# Data set: change in volume per atom and distance to the site's neighbours of point defects in crystals that contain sulfur

The table below gives calculated change in volume per atom and distance to the site's neighbours for 9 point defects in crystals that contain sulfur, obtained with r2SCAN+D3(BJ) as implemented in the unnamed code.

| crystal | crystal structure | defect | change in volume (%) | mean distance to neighbours (Å) |
|---|---|---|---|---|
| ZrSiS | P4/nmm | 25% Ga | 0.96 | 2.6780 |
| As2S3 | C2/m | 12.5% Sn | 0.91 | 2.6253 |
| ZnCd5Te5S | P3m1 | In-doped, cell of 36 atoms | 0.83 | 2.8000 |
| MoS2 | P6_3/mmc | Pd-doped, cell of 54 atoms | 0.75 | 2.4525 |
| GaS | R-3m | 12.5% Al | 0.10 | 2.3348 |
| NbS3 | P-1 | 12.5% Zr | -0.19 | 2.6217 |
| Mo4Se3S5 | P3m1 | 5% As | -0.20 | 2.5278 |
| Bi2S2O | P4/nmm | 25% Sb | -2.01 | 2.2686 |
| HfS2 | CdI2 type | N-doped, cell of 27 atoms | -2.72 | 2.0407 |

In most cases, the entries with a larger change in volume per atom are also those with a larger distance to the site's neighbours. The trend does not hold for Pd-doped MoS2 and NbS3 with 12.5% Zr. Although Pd-doped MoS2 has the larger change in volume per atom of the two (0.75 % versus -0.19 %), its distance to the site's neighbours of 2.4525 Å is smaller than that of NbS3 with 12.5% Zr (2.6217 Å). The values of distance to the site's neighbours span from 2.0407 Å (N-doped HfS2) up to 2.8000 Å (In-doped ZnCd5Te5S).